Collected here are the formation energy and mean nearest-neighbour distance of 14 crystals of space group Cmmm, as obtained from MACE-MPA-0 calculations in MACE. The mean atomic mass in the table is not a result of the calculations but follows from the formula.

```
crystal	formation energy (eV/atom)	mean atomic mass (u)	mean nearest-neighbour distance (Å)
Co2NiSi6	-0.4655	38	2.32
BaCaGa8	-0.4097	74	2.77
Fe3Co4Pt	-0.0356	75	2.47
BaCa2Ti3O9	-3.2216	34	2.11
Ti2SnO	-1.1840	58	2.24
BaSr2Zr3O9	-3.3606	49	2.27
TiGe3O8	-2.1151	33	1.91
Ba4BiSb	-0.8124	147	3.61
CoPtRuSi6	-0.4104	58	2.39
SrLi2TaNbO7	-2.8658	41	2.06
Co2IrRuSi8	-0.4332	53	2.35
ZrHfO4	-3.5947	56	2.10
Ta2O5	-3.0377	63	1.95
La2TaAlO7	-2.9421	54	2.12
```

Where the mean nearest-neighbour distance is larger, the formation energy is mostly higher too. BaSr2Zr3O9 and TiGe3O8 run against this tendency: the mean nearest-neighbour distance of BaSr2Zr3O9 is larger (2.27 Å against 1.91 Å), yet its formation energy is lower (−3.3606 eV/atom against −2.1151 eV/atom). Further, the formation energy of Ba4BiSb (−0.8124 eV/atom) is lower than that of CoPtRuSi6 (−0.4104 eV/atom), even though Ba4BiSb has the larger mean nearest-neighbour distance of the two, with 3.61 Å against 2.39 Å. Ti2SnO and BaSr2Zr3O9 have nearly the same mean nearest-neighbour distance, 2.24 Å and 2.27 Å, but clearly different formation energy, −1.1840 eV/atom and −3.3606 eV/atom. The formation energy spans from −3.5947 eV/atom for ZrHfO4 up to −0.0356 eV/atom for Fe3Co4Pt.